## Computed distance to the site's neighbours and change in volume per atom for point defects in crystals that contain sulfur

We calculate distance to the site's neighbours and change in volume per atom for 7 point defects in crystals that contain sulfur with RPBE, running SIESTA 5.4.2, and list the results below.

```
crystal    crystal structure                                                               defect  mean distance to neighbours (Å)  change in volume (%)
MgZn3S4                 Pmm2                         25% P, +3% biaxial strain in the (001) plane                           2.5089                  2.27
Cd2HgSeS2               P3m1                                           In-doped, cell of 24 atoms                           2.6721                  1.30
MgZn2SeS2               P3m1  P-doped, +1.5% biaxial strain in the (0001) plane, cell of 24 atoms                           2.3881                 -0.04
ZnCd5Se5S                 Cm                                                               10% Au                           2.6840                 -0.74
CdS                     Imm2    Mn-doped, −1% biaxial strain in the (110) plane, cell of 32 atoms                           2.4280                 -0.77
CdHgTeS                 Pmm2                      12.5% Au, +2% biaxial strain in the (001) plane                           2.6940                 -0.80
Cu2S3O12                 R-3                                           Ni-doped, cell of 34 atoms                           1.9673                 -2.48
```

The distance to the site's neighbours spans from 1.9673 Å for Ni-doped Cu2S3O12 to 2.6940 Å for CdHgTeS with 12.5% Au. The change in volume per atom does not follow the distance to the site's neighbours in any clear way here. The 4 crystals that contain cadmium have a mean distance to the site's neighbours of 2.6195 Å. The others average 2.2881 Å.